For 11 point defects in crystals that contain cobalt, the distance to the site's neighbours and change in volume per atom were obtained from PET-OMat-S calculations carried out in UPET 0.3.1, and the results are compiled below.

<table>
<tr><th>crystal</th><th>crystal structure</th><th>defect</th><th>mean distance to neighbours (Å)</th><th>change in volume (%)</th></tr>
<tr><td>Fe4CoNiPt2</td><td>Amm2</td><td>12.5% Ga</td><td>2.55</td><td>-0.40</td></tr>
<tr><td>Co2C</td><td>Pnnm</td><td>25% N, +3.6% biaxial strain in the (001) plane</td><td>1.90</td><td>0.01</td></tr>
<tr><td>Ti2Co3Rh3</td><td>P-4m2</td><td>8.33% Ni</td><td>2.61</td><td>0.04</td></tr>
<tr><td>YCo5</td><td>P6/mmm</td><td>3.33% Fe</td><td>2.44</td><td>0.28</td></tr>
<tr><td>Co3Rh</td><td>P-6m2</td><td>25% Pd</td><td>2.61</td><td>0.72</td></tr>
<tr><td>TaCo2</td><td>cubic Laves</td><td>Hf-doped, cell of 24 atoms</td><td>2.84</td><td>0.82</td></tr>
<tr><td>Mn2Co3Ni3</td><td>P-4m2</td><td>16.7% Cu</td><td>2.53</td><td>1.04</td></tr>
<tr><td>Na3CoO3</td><td>I-43m</td><td>Zn-doped, cell of 28 atoms</td><td>1.91</td><td>1.19</td></tr>
<tr><td>TiCoO3</td><td>R-3</td><td>Sn-doped, cell of 40 atoms</td><td>2.09</td><td>1.54</td></tr>
<tr><td>Co2NiSi6</td><td>I4/mmm</td><td>Pt-doped, cell of 45 atoms</td><td>2.47</td><td>1.62</td></tr>
<tr><td>CoNi3Si8</td><td>C2/m</td><td>Zn-doped, cell of 36 atoms</td><td>2.47</td><td>2.31</td></tr>
</table>

Within this table, the distance to the site's neighbours shows no systematic dependence on the change in volume per atom. The largest distance to the site's neighbours is found for Hf-doped TaCo2 (2.84 Å), the smallest for Co2C with 25% N (1.90 Å).